Please find below the lattice parameter a and density of 9 crystals of space group P-43m that contain oxygen, which I calculated with PET-OMat-S in UPET 0.3.1. The mean atomic mass is simply derived from the formula and is not a calculated result.

```
crystal  mean atomic mass (u)   a (Å)  density (g/cm³)
Mg3ZnO4                  25.3  4.6155              3.4
MgZn3O4                  35.6  4.6228              4.8
NaLi7O4                  11.3  4.7854              2.1
ZnCd3O4                  58.3  5.0141              6.1
Zn4TeO3                  54.6  5.0161              5.8
Hf3TiO8                  59.3  5.0709              9.1
ZrHf3O8                  62.9  5.1089              9.4
Hf3SnO8                  65.2  5.1268              9.6
Zn4Te3O                  82.5  5.7929              5.6
```

- The highest density belongs to Hf3SnO8 (9.6 g/cm³), and the lowest density to NaLi7O4 (2.1 g/cm³).
- There is a general tendency for the mean atomic mass to be higher where the density is higher.
- This does not hold for Hf3TiO8 and Zn4Te3O. The density of Hf3TiO8 is higher, at 9.1 g/cm³ against 5.6 g/cm³, but its mean atomic mass is lower, at 59.3 u against 82.5 u.
- The explanation for Zn4Te3O being less dense than Hf3TiO8, despite its heavier atoms, is the volume per atom: 24.3 Å³ for Zn4Te3O and 10.9 Å³ for Hf3TiO8.
- Taking separately the 3 crystals that contain hafnium, I find a mean density of 9.4 g/cm³, compared with 4.6 g/cm³ for the other crystals.